## Electron affinity, band gap, surface energy and ionisation energy across a set of films with (10-10) faces

The table below lists the electron affinity, band gap, surface energy and ionisation energy of 8 films with (10-10) faces. All values were calculated with PBE in VASP.

| crystal | crystal structure | film | electron affinity (eV) | band gap (eV) | surface energy (J/m²) | ionisation energy (eV) |
|---|---|---|---|---|---|---|
| YAl2N3(10-10) | P-3m1 | 13.4 Å | 1.939 | 0.25 | 1.93 | 2.190 |
| AlN(10-10) | P6_3/mmc | 8.6 Å | 3.022 | 1.77 | 1.85 | 4.790 |
| TiSiC2(10-10) | P6_3mc | 13.8 Å | 2.994 | 0.32 | 1.70 | 3.312 |
| Li3Al2GaO6(10-10) | P31m | 9.3 Å | 3.869 | 2.02 | 0.98 | 5.892 |
| CaMgS2(10-10) | R-3m | 4.5 Å | 2.815 | 2.26 | 0.72 | 5.072 |
| AlSb(10-10) | wurtzite | 15.2 Å | 3.831 | 0.98 | 0.47 | 4.808 |
| InAs(10-10) | wurtzite | 7.6 Å | 4.139 | 0.79 | 0.37 | 4.929 |
| Cs2BrCl(10-10) | R-3m | 4.4 Å | 1.820 | 3.33 | 0.17 | 5.146 |

The ionisation energy and the band gap seem to follow each other: in most cases, a crystal with a higher ionisation energy also has a larger band gap. An exception is InAs(10-10): its ionisation energy is higher than that of AlN(10-10) (4.929 eV against 4.790 eV), yet its band gap is smaller (0.79 eV against 1.77 eV).